The table lists formation energy and minimum direct gap for 8 crystals that contain germanium, calculated with PBE in SIESTA.

| crystal | formation energy (eV/atom) | minimum direct gap (eV) |
|---|---|---|
| GeSe2 (Fdd2) | −0.2398 | 1.55 |
| GeO2 (Pbcn) | −1.4404 | 1.25 |
| ZrGe5N8 (R-3m) | −0.2010 | 0.33 |
| BaGeO3 (P6_3mc) | −2.1667 | 3.01 |
| Hf2SiGeO8 (I-4m2) | −2.8897 | 4.38 |
| SiGe (R-3m) | 0.0249 | 0.90 |
| Ge2SeSO6 (Pm) | −0.8343 | 2.41 |
| CsGeI3 (P4/mbm) | −1.0995 | 0.64 |

Crystals with a larger minimum direct gap tend to have a lower formation energy, though not in every case. A departure from this pattern is seen for GeSe2 and CsGeI3. Their minimum direct gaps are 1.55 eV and 0.64 eV, so GeSe2 has the larger minimum direct gap, but the formation energies are −0.2398 eV/atom and −1.0995 eV/atom, so the formation energy of GeSe2 is higher. Here, too, the tendency does not hold. For Ge2SeSO6, the minimum direct gap is larger than for GeO2 (2.41 eV and 1.25 eV), whereas the formation energy is higher (−0.8343 eV/atom and −1.4404 eV/atom). The formation energy ranges from −2.8897 eV/atom for Hf2SiGeO8 to 0.0249 eV/atom for SiGe.